We calculated the formation energy, lattice parameter a and density of 10 crystals of space group Pa-3. The method was rev-vdW-DF2. The program was VASP 6.6.1. The results are collected in the table below. The mean atomic mass was not computed by the program. It is simply worked out from the formula.

| crystal | mean atomic mass (u) | formation energy (eV/atom) | a (Å) | density (g/cm³) |
|---|---|---|---|---|
| ReTe2 | 147 | 0.249 | 6.54 | 10.494 |
| FeTe2 | 104 | −0.185 | 6.25 | 8.450 |
| CoTe2 | 105 | −0.197 | 6.28 | 8.418 |
| PdTe2 | 121 | −0.288 | 6.65 | 8.160 |
| TaS2 | 82 | −0.779 | 6.05 | 7.337 |
| MoSe2 | 85 | −0.152 | 6.25 | 6.892 |
| SiSe2 | 62 | −0.016 | 6.19 | 5.201 |
| MgSe2 | 61 | −0.885 | 6.46 | 4.480 |
| GeS2 | 46 | −0.084 | 6.02 | 4.162 |
| TiS2 | 37 | −1.182 | 5.98 | 3.482 |

Which crystal has the highest density? The answer is ReTe2, with 10.494 g/cm³. The lowest density is found for TiS2, with 3.482 g/cm³. The density and the mean atomic mass tend to move together. Where the density is higher, the mean atomic mass is usually higher too. A few crystals may not follow this. Not every crystal follows this trend. Compare FeTe2 with PdTe2. FeTe2 has the higher density of the two, 8.450 g/cm³ against 8.160 g/cm³. Yet its mean atomic mass is lower, 104 u against 121 u. The volume per atom of PdTe2 is 24.5 Å³. For FeTe2, it is 20.4 Å³. This difference makes PdTe2 the less dense crystal. It does so even though the atoms of PdTe2 are heavier. Density is simply mean atomic mass divided by volume per atom.